# Crystals that contain arsenic and their effective electron mass and minimum direct gap

The following table contains calculated values: the effective electron mass and minimum direct gap of 10 crystals that contain arsenic, obtained with LDA in Quantum ESPRESSO. Structural relaxation was carried out beforehand, with PBE. Of the quantities listed, only the mean atomic mass is obtained from the formula rather than from the calculations.

\begin{tabular}{lrrrr}
\hline
crystal & structure & mean atomic mass (u) & electron mass (mₑ) & minimum direct gap (eV) \\
\hline
Al4As3PO16 & I-4 & 26 & 0.64 & 4.27 \\
BAs & wurtzite & 43 & 0.32 & 2.05 \\
Al2AsP & R3m & 40 & 0.32 & 1.95 \\
Al4As3P & P3m1 & 45 & 0.33 & 1.56 \\
Al4AsP3 & Amm2 & 34 & 0.31 & 1.35 \\
Al3AsP2 & Pmm2 & 36 & 0.30 & 1.34 \\
AlCuAsBr & I2\_12\_12\_1 & 61 & 0.16 & 1.05 \\
AlGa2As2P & I-4m2 & 58 & 0.06 & 0.87 \\
Ga5As2P3 & R3m & 59 & 0.05 & 0.59 \\
AlIn2AsP2 & P3m1 & 66 & 0.05 & 0.58 \\
\hline
\end{tabular}

Al4As3PO16 shows the largest minimum direct gap in the table (4.27 eV), while the smallest belongs to AlIn2AsP2 (0.58 eV). A tendency can be seen in the table: a larger minimum direct gap mostly comes with a larger effective electron mass. Compare BAs with Al4As3P. The minimum direct gap is larger for BAs (2.05 eV, against 1.56 eV), while the effective electron mass of BAs is smaller (0.32 mₑ, against 0.33 mₑ).